# Films with (10-11) faces that contain oxygen: electron affinity, ionisation energy and minimum direct gap

This table covers 12 films with (10-11) faces that contain oxygen. It shows the electron affinity, ionisation energy and minimum direct gap of each. The values were computed with HSE06@PBE, using GPAW. The geometry of each crystal was first relaxed with PBE.

| crystal | crystal structure | film | electron affinity (eV) | ionisation energy (eV) | minimum direct gap (eV) |
|---|---|---|---|---|---|
| GeO2(10-11) | P3_221 | 10.5 Å | 6.319 | 9.0 | 2.7 |
| In2O3(10-11) | R-3c | 6.9 Å | 6.214 | 9.1 | 2.9 |
| ZnSnO3(10-11) | R-3 | 8.8 Å | 5.548 | 8.2 | 2.7 |
| AlGaO3(10-11) | R-3 | 8.1 Å | 4.254 | 8.6 | 4.4 |
| Li2Nb2SeO5(10-11) | – | 9 Å, Se at the surface | 3.845 | 7.2 | 3.5 |
| Li2Nb2SO5(10-11) | – | 9 Å, S at the surface | 3.809 | 7.7 | 3.9 |
| LiNbO3(10-11) | R-3 | 4.3 Å | 3.262 | 8.3 | 5.2 |
| Na2Nb2SeO5(10-11) | – | 9 Å, Se at the surface | 3.064 | 6.9 | 3.9 |
| Al2O3(10-11) | R-3c | 9.9 Å | 3.062 | 8.5 | 5.5 |
| Li6TeO6(10-11) | R-3 | 10.0 Å | 1.943 | 6.3 | 4.4 |
| NaNbO3(10-11) | – | 9 Å, O at the surface | 1.882 | 7.6 | 5.9 |
| Rb2O(10-11) | R-3m | 18.2 Å | 1.344 | 2.9 | 1.6 |

The electron affinity ranges from 1.344 eV to 6.319 eV. The low end is Rb2O(10-11). The high end is GeO2(10-11). Crystals with a higher ionisation energy mostly have a larger electron affinity as well. This is a tendency, not a strict rule. Compare Al2O3(10-11) with Li2Nb2SeO5(10-11). The ionisation energy is higher for Al2O3(10-11), at 8.5 eV against 7.2 eV. The electron affinity of Al2O3(10-11), 3.062 eV, is nevertheless smaller than that of Li2Nb2SeO5(10-11), 3.845 eV. ZnSnO3(10-11) and LiNbO3(10-11) have nearly the same ionisation energy, 8.2 eV and 8.3 eV. Their electron affinity differs clearly, 5.548 eV against 3.262 eV.